Calculated elastic constant C12, elastic constant C33 and density for crystals that contain niobium

Below, the elastic constant C12, elastic constant C33 and density of 17 crystals that contain niobium are shown. These values were obtained from MACE-MPA-0+D3(BJ) calculations in MACE. No calculation gives the mean atomic mass. It is read from the formula.

```
crystal	C12 (GPa)	mean atomic mass (u)	C33 (GPa)	density (g/cm³)
Na2NbNO6 (R32)	80.5	25	55	3.028
LiNbO3 (R3c)	62.4	30	196	4.541
NaNbO3 (P4/mbm)	76.7	33	410	4.465
ScNbGe2O8 (I-4m2)	86.7	34	438	4.952
LuNbSi2O8 (I-4m2)	70.0	38	459	5.691
Sc2TaNbO8 (I-4)	291.5	41	217	6.176
Li2NbBiO6 (R-3)	70.0	41	197	5.889
Na2TaNbO6 (P4/mmm)	77.0	42	414	5.493
NaNbS3 (R3c)	59.1	42	67	3.304
KNbS3 (R3m)	47.4	46	76	3.266
NaLiTaNbS6 (R3)	44.2	50	85	4.153
Hf2TiNbO8 (I-42m)	150.5	52	371	8.111
NbN (I4_1md)	265.6	53	644	8.229
NbInC2 (P6_3mc)	91.5	58	168	6.246
KNbSe3 (R3m)	38.3	74	53	4.606
TaNbTl2O6 (P4/mmm)	132.7	78	350	9.545
NbAs (I4_1md)	205.6	84	281	8.232
```

The elastic constant C12 ranges from 38.3 GPa for KNbSe3 to 291.5 GPa for Sc2TaNbO8. A tendency is seen between density and elastic constant C12. Where the density is higher, the elastic constant C12 is mostly higher too. One exception is KNbSe3 compared with Na2NbNO6: KNbSe3 has the higher density of the two (4.606 g/cm³ against 3.028 g/cm³), yet its elastic constant C12 is lower (38.3 GPa against 80.5 GPa).